### Crystals of four elements: effective electron mass and minimum direct gap

The effective electron mass and minimum direct gap in this table come from LDA calculations in VASP 6.6.1 and cover 7 crystals of four elements. I took the mean atomic mass straight from the formula, not from the calculations.

```
crystal      structure  electron mass (mₑ)  minimum direct gap (eV)  mean atomic mass (u)
Mg2CdHg2Se5      I-4m2                0.05                      0.4                    96
AlIn4As2P3         R3m                0.04                      0.4                    73
InPb2PO6        P4/mmm                0.30                      0.9                    66
ScAl2InAs4        P3m1                0.92                      1.0                    64
Be2Cd2SeS3        Pmm2                0.20                      1.4                    52
La2YScO6        P4/mmm                0.76                      1.7                    51
Zn2SiGeN4         P2_1                0.28                      2.9                    36
```

Of the entries, 3 contain indium. Their mean minimum direct gap is 0.8 eV, while the other crystals come to 1.6 eV. I see a general tendency for a larger minimum direct gap to go with a lower mean atomic mass.